### Crystals that contain lithium and their computed mean nearest-neighbour distance and band gap

For 8 crystals that contain lithium, we calculated mean nearest-neighbour distance and band gap with PBE as implemented in VASP, and the results are collected below. Measured band gaps are usually larger than those from PBE.

```json
[
  {"crystal": "LiZrPt6", "structure": "P4/mmm", "mean nearest-neighbour distance (Å)": 2.768, "band gap (eV)": 0.0},
  {"crystal": "LiLaRu2O6", "structure": "P4/mmm", "mean nearest-neighbour distance (Å)": 2.098, "band gap (eV)": 0.0},
  {"crystal": "NaLiSc2O4", "structure": "C2/m", "mean nearest-neighbour distance (Å)": 2.172, "band gap (eV)": 4.0},
  {"crystal": "Li2AgBi", "structure": "Heusler", "mean nearest-neighbour distance (Å)": 2.911, "band gap (eV)": 0.0},
  {"crystal": "LiTa2AgO6", "structure": "Cmmm", "mean nearest-neighbour distance (Å)": 2.095, "band gap (eV)": 1.7},
  {"crystal": "LiZnPd2", "structure": "Heusler", "mean nearest-neighbour distance (Å)": 2.622, "band gap (eV)": 0.0},
  {"crystal": "LiZnP2HO7", "structure": "P-1", "mean nearest-neighbour distance (Å)": 1.534, "band gap (eV)": 4.5},
  {"crystal": "Li7Pb2", "structure": "Cmmm", "mean nearest-neighbour distance (Å)": 2.797, "band gap (eV)": 0.0}
]
```

For the mean nearest-neighbour distance, the extremes are Li2AgBi (2.911 Å) and LiZnP2HO7 (1.534 Å). As a rule, crystals with a larger mean nearest-neighbour distance here have a smaller band gap, though not every pair follows it. The tendency does not hold for NaLiSc2O4 compared with LiLaRu2O6. Although the mean nearest-neighbour distance of NaLiSc2O4 is larger, at 2.172 Å against 2.098 Å, its band gap of 4.0 eV is larger than the 0.0 eV of LiLaRu2O6.